**Films with (10-10) faces that contain tin: calculated surface energy and density of states near the Fermi level**

We calculated the surface energy and density of states near the Fermi level of 13 films with (10-10) faces that contain tin with PBEsol, using GPAW, and the results are collected in the table.

```
crystal,crystal structure,film,surface energy (J/m²),DOS within 0.2 eV of the Fermi level (states/eV per atom)
Ni6Cu2AuSn3(10-10),P-3m1,3.6 Å,1.662,0.633
Ni3Sn(10-10),P6_3/mmc,9.1 Å,1.594,1.028
CoSn(10-10),P6/mmm,16.6 Å,1.427,0.707
IrSn(10-10),NiAs type,6.9 Å,1.346,0.478
CoPdSn2(10-10),P-3m1,10.2 Å,1.277,0.696
PtSn(10-10),NiAs type,7.1 Å,1.103,0.506
ZnNiSn2(10-10),P-3m1,10.8 Å,0.955,0.443
PdPt2Sn6(10-10),P-3m1,15.7 Å,0.942,0.464
Cu3AuSn4(10-10),P-3m1,10.8 Å,0.894,0.456
CuAuSn2(10-10),P-3m1,3.7 Å,0.707,0.530
CuAu3Sn4(10-10),P-3m1,3.7 Å,0.648,0.476
CdAuSn2(10-10),P-3m1,15.6 Å,0.599,0.376
GeSn2C(10-10),P6_3mc,16.9 Å,0.453,0.412
```

The density of states near the Fermi level spans from 0.376 states/eV per atom for CdAuSn2(10-10) up to 1.028 states/eV per atom for Ni3Sn(10-10). If we compare the surface energy with the density of states near the Fermi level, we find that the two rise together for the most part. The tendency does not always hold. For ZnNiSn2(10-10) the surface energy is 0.955 J/m², for CuAuSn2(10-10) it is 0.707 J/m². The density of states near the Fermi level of ZnNiSn2(10-10) is 0.443 states/eV per atom, which is lower than the 0.530 states/eV per atom of CuAuSn2(10-10). If we separate out the 3 crystals that contain nickel, their mean density of states near the Fermi level is 0.701 states/eV per atom, against 0.510 states/eV per atom for the rest.